### Formation energy and mean nearest-neighbour distance of crystals that contain cobalt

We calculate the formation energy and mean nearest-neighbour distance of 19 crystals that contain cobalt with r2SCAN, using VASP, and collect the results below. The calculations do not produce the mean atomic mass. The formula determines it.

| crystal | structure | formation energy (eV/atom) | mean nearest-neighbour distance (Å) | mean atomic mass (u) |
|---|---|---|---|---|
| Co2NiS4 | spinel | -0.5618 | 2.1811 | 44 |
| CoNi5PdIrSi8 | Pm | -0.5040 | 2.2849 | 55 |
| CoNiSi4 | R-3m | -0.4282 | 2.2898 | 38 |
| Co2Ni3Si10 | Immm | -0.4244 | 2.2966 | 38 |
| CoP | rock salt | 0.0344 | 2.3004 | 45 |
| Co3Ru2Si10 | I4/mmm | -0.3561 | 2.3129 | 44 |
| Co3PtRuSi10 | Imm2 | -0.3920 | 2.3162 | 50 |
| AlCo4Si3Ge4 | I-42m | -0.2040 | 2.3405 | 53 |
| Fe4Co2SiGe | Pmn2_1 | -0.2207 | 2.4124 | 55 |
| Al8CoNi4Rh | P2/m | -0.7053 | 2.4220 | 44 |
| TiCo2 | cubic Laves | -0.1536 | 2.4595 | 55 |
| Co2Cu3IrWMo | Pm | 0.2102 | 2.4868 | 98 |
| NbCo2 | cubic Laves | -0.0023 | 2.4940 | 70 |
| CdCo2Ge | Heusler | 0.2778 | 2.5885 | 76 |
| Al2CoAg | Heusler | -0.1162 | 2.6029 | 55 |
| InCoSn2 | P-6m2 | 0.1176 | 2.6393 | 103 |
| Co3Ir5Mo8 | Fmm2 | -0.1413 | 2.6570 | 119 |
| TaNb2CoRu8 | Cm | -0.1432 | 2.6972 | 103 |
| CoSnPb | Ima2 | 0.2650 | 2.7430 | 128 |

The mean nearest-neighbour distance and the mean atomic mass mostly increase together across the table. The trend fails for Al8CoNi4Rh against CoNi5PdIrSi8: Al8CoNi4Rh leads in mean nearest-neighbour distance (2.4220 Å against 2.2849 Å), but its mean atomic mass is lower (44 u against 55 u).